Defect formation energy and maximum shift of a host atom of hydrogen interstitials

The table below gives the calculated defect formation energy and maximum shift of a host atom of 12 hydrogen interstitials, obtained with r2SCAN in the unnamed plane-wave code.

| crystal | crystal structure | defect | defect formation energy (eV) | max. shift of a host atom (Å) |
|---|---|---|---|---|
| Hf6C5 | C2/m | H interstitial, cell of 34 atoms | -0.7 | 0.0 |
| BaSi2 | CdI2 type | H interstitial, cell of 28 atoms | -0.1 | 0.2 |
| ZrReSi | P-62m | H interstitial, cell of 28 atoms | 0.0 | 0.1 |
| PaN | rock salt | H interstitial, cell of 33 atoms | 0.6 | 0.1 |
| BaAgBi | P6_3/mmc | H interstitial, cell of 25 atoms | 0.6 | 0.3 |
| Al | P6_3/mmc | H interstitial, cell of 49 atoms | 0.8 | 0.2 |
| CrCuS2 | R3m | H interstitial, cell of 29 atoms | 1.0 | 0.4 |
| AlCu | P4/mmm | H interstitial, cell of 33 atoms | 1.2 | 0.3 |
| AlGa3In3Sb7 | R3m | H interstitial, cell of 43 atoms | 1.3 | 0.5 |
| Cd5HgSe5S | R3 | H interstitial, cell of 25 atoms | 1.6 | 0.6 |
| Sc4Al3InN8 | C2/m | H interstitial, cell of 49 atoms | 1.8 | 0.2 |
| C | P6_3/mmc | H interstitial, cell of 73 atoms | 5.2 | 0.3 |

Of these crystals, the H interstitial in C has the highest defect formation energy, at 5.2 eV, whilst the H interstitial in Hf6C5 has the lowest defect formation energy, at -0.7 eV. The defect formation energy generally follows the maximum shift of a host atom: where one is larger, the other is usually higher. Not every pair fits. The H interstitial in CrCuS2 has a maximum shift of a host atom of 0.4 Å and the H interstitial in Sc4Al3InN8 one of 0.2 Å, yet the defect formation energy of the H interstitial in CrCuS2 (1.0 eV) is lower than that of the H interstitial in Sc4Al3InN8 (1.8 eV).

The defects are neutral, and their energies are for atoms exchanged with the pure elements.